Using VASP 6.6.1 with LAK, we calculated the band gaps of 6 crystals that contain nitrogen. Here are the numbers. We took structures that had already been relaxed with PBE. The mean atomic mass needs no calculation of this kind, since the formula fixes it.

```
crystal  structure  band gap (eV)  mean atomic mass (u)
Sc3GaN4     P4/mmm          0.893                  32.6
MgSnN2        P3m1          0.262                  42.8
TaMo5N6      P-6m2          0.000                  62.1
ZrHf3N4       Cmmm          0.000                  85.3
Al2PN         P3m1          0.233                  24.7
VMoN2     P6_3/mmc          0.000                  43.7
```

Crystals with a higher mean atomic mass tend to have a smaller band gap, though not in every case. One exception is Sc3GaN4 compared with Al2PN: Sc3GaN4 has the higher mean atomic mass of the two (32.6 u against 24.7 u), yet its band gap is larger (0.893 eV against 0.233 eV).